**Computed minimum optical phonon frequency, Poisson's ratio and elastic constant C12 of crystals that contain magnesium**

For 11 crystals that contain magnesium, the minimum optical phonon frequency, Poisson's ratio and elastic constant C12 were computed with rigid-ion Morse in LAMMPS. The table shows them.

| crystal | min. optical phonon at Γ (cm⁻¹) | Poisson's ratio | C12 (GPa) |
|---|---|---|---|
| Mg3ZnO4 (Pm-3m) | 187.0 | 0.2505 | 109 |
| MgGeO3 (R-3) | 201.8 | 0.2909 | 146 |
| MgTi2CoO6 (R3) | 166.5 | 0.2970 | 126 |
| Mg2ZrSiO6 (R3) | 196.7 | 0.2978 | 144 |
| Mg2SiSnO6 (R3) | 186.0 | 0.3038 | 140 |
| Mg4SiGeO8 (P3m1) | 86.6 | 0.3044 | 81 |
| MgSc2O4 (R3m) | 125.3 | 0.3546 | 198 |
| Mg2GeO4 (I-42d) | 116.6 | 0.3618 | 81 |
| MgCo7O8 (P3m1) | 43.8 | 0.3705 | 108 |
| MgO (wurtzite) | 160.1 | 0.3875 | 116 |
| Mg4ZrSnO8 (F-43m) | 139.2 | 0.3960 | 144 |

On the whole, the Poisson's ratio is lower where the minimum optical phonon frequency is higher. MgO and Mg4SiGeO8 go against this. The minimum optical phonon frequency of MgO is higher (160.1 cm⁻¹ against 86.6 cm⁻¹), but its Poisson's ratio is higher (0.3875 against 0.3044). The minimum optical phonon frequency is highest for MgGeO3 (201.8 cm⁻¹) and lowest for MgCo7O8 (43.8 cm⁻¹).